Results for crystals that contain hafnium: minimum direct gap and mean nearest-neighbour distance

Listed in the table are the minimum direct gap and mean nearest-neighbour distance of 8 crystals that contain hafnium, computed with PBEsol using the VASP 6.6.1 code. The mean atomic mass was not obtained from the calculations but simply worked out from each formula.

| crystal | mean atomic mass (u) | minimum direct gap (eV) | mean nearest-neighbour distance (Å) |
|---|---|---|---|
| Sr2HfTiO6 (Fm-3m) | 49.76 | 2.491 | 2.13 |
| Ce2HfO6 (P-3m1) | 61.64 | 1.734 | 2.23 |
| HfSiGe2O8 (P3m1) | 39.99 | 3.268 | 1.70 |
| ZrHfO4 (Pmmn) | 55.62 | 4.183 | 2.07 |
| Ba3HfPb2O9 (Amm2) | 76.59 | 0.369 | 2.27 |
| Ce3HfO8 (P4/mmm) | 60.57 | 1.950 | 2.28 |
| HfSi7C8 (P3m1) | 29.45 | 1.236 | 1.91 |
| ZrHf3O8 (P4/mmm) | 62.89 | 3.498 | 2.18 |

The mean nearest-neighbour distance is largest for Ce3HfO8 (2.28 Å) and smallest for HfSiGe2O8 (1.70 Å). A higher mean atomic mass and a larger mean nearest-neighbour distance tend to go together in these crystals, even if not every crystal fits the pattern. One exception is worth pointing out: ZrHf3O8 has a higher mean atomic mass than Ce3HfO8 (62.89 u against 60.57 u), but its mean nearest-neighbour distance is smaller, 2.18 Å compared with 2.28 Å.